Below are maximum atomic spin moment and work function for 6 films with (110) faces. The values were computed with PW91, using SIESTA. The crystal structures were relaxed beforehand with PBE.

| crystal | crystal structure | film | max. spin moment of an atom (μB) | work function (eV) |
|---|---|---|---|---|
| MnAlAu2(110) | Heusler | 4.5 Å | 4.5 | 4.316 |
| Mn2AlGa(110) | Pmmm | 8.7 Å | 3.1 | 4.414 |
| Mn2NiAg(110) | P4/mmm | 8.1 Å | 4.2 | 4.034 |
| FeCoPd2(110) | Pmmm | 4.4 Å | 3.3 | 4.758 |
| MnCoNi2(110) | Pmmm | 8.3 Å | 3.9 | 4.422 |
| HfCo(110) | CsCl type | 6.7 Å | 0.0 | 3.735 |

- In this table, work function does not follow maximum atomic spin moment in any clear way.
- Of the crystals listed, MnAlAu2(110) has the largest maximum atomic spin moment and HfCo(110) the smallest.
- The 3 crystals that contain cobalt have a mean maximum atomic spin moment of 2.4 μB, the others one of 3.9 μB.